The table lists the distance to the site's neighbours and change in volume per atom of 10 point defects in crystals that contain tin. I calculated all values with r2SCAN in VASP.

\begin{tabular}{lrrrr}
\hline
crystal & crystal structure & defect & mean distance to neighbours (Å) & change in volume (\%) \\
\hline
GeSn3O8 & Immm & P-doped, cell of 24 atoms & 2.3061 & 6.3 \\
Si5Sn & Imm2 & 10\% Al & 2.4491 & 2.4 \\
Si4GeSnC4 & R3m & 8.33\% B & 1.9989 & 1.9 \\
ZnSnO3 & R3c & Ag-doped, cell of 40 atoms & 2.1837 & 1.4 \\
ZnHgSn2Sb4 & I-4 & 20\% Tl & 2.8954 & 1.1 \\
MgZnSn4O10 & Amm2 & 5\% N & 2.2244 & 0.6 \\
Au5Sn & R32 & Nb-doped, cell of 24 atoms & 2.9347 & 0.2 \\
AgSn2 & fluorite & Al-doped, cell of 24 atoms & 2.7707 & -1.6 \\
SnC & zinc blende & Al-doped, cell of 32 atoms & 2.0531 & -1.6 \\
HfSnO4 & Cmmm & Ga-doped, cell of 24 atoms & 2.0166 & -1.7 \\
\hline
\end{tabular}

There is no clear trend linking the change in volume per atom to the distance to the site's neighbours in these results. The distance to the site's neighbours is largest for Nb-doped Au5Sn (2.9347 Å) and smallest for Si4GeSnC4 with 8.33% B (1.9989 Å).